The surface energy and mean nearest-neighbour distance below were calculated for 12 films that contain silicon with PET-OMat-S, using UPET.

```
crystal        crystal structure    film  surface energy (J/m²)  mean nearest-neighbour distance (Å)
VNiSi(110)          half-Heusler   9.7 Å                  2.022                               2.3231
CoSi(001)                  P2_13  13.2 Å                  1.875                               2.2958
TiSi2(001)                  Fddd  10.7 Å                  1.706                               2.5187
TiMnSi2(100)              Pmn2_1   7.5 Å                  1.689                               2.4143
CoNiSi4(110)                C2/m  10.8 Å                  1.668                               2.2907
TiSiC2(11-20)             P6_3mc   7.9 Å                  1.648                               1.8900
NiMoSi(110)         half-Heusler   9.8 Å                  1.619                               2.3734
TiNiSi2(100)              Pmn2_1   3.8 Å                  1.431                               2.3679
PtSi(100)                   Pnma  11.2 Å                  1.314                               2.4061
TiPdSi2(100)              P2_1/m   9.7 Å                  1.180                               2.4507
Si4C(11-20)                  R3m   7.0 Å                  0.889                               2.1009
SiGeC(010)                  Imm2   3.4 Å                  0.771                               1.9514
```

In this table, surface energy and mean nearest-neighbour distance show no clear relation. TiSiC2(11-20) and NiMoSi(110) have nearly the same surface energy (1.648 J/m² and 1.619 J/m²) but clearly different mean nearest-neighbour distances (1.8900 Å and 2.3734 Å). Of all entries, VNiSi(110) has the highest surface energy (2.022 J/m²) and SiGeC(010) the lowest (0.771 J/m²). The 3 entries that contain carbon average 1.103 J/m² in surface energy, against 1.612 J/m² for all other entries.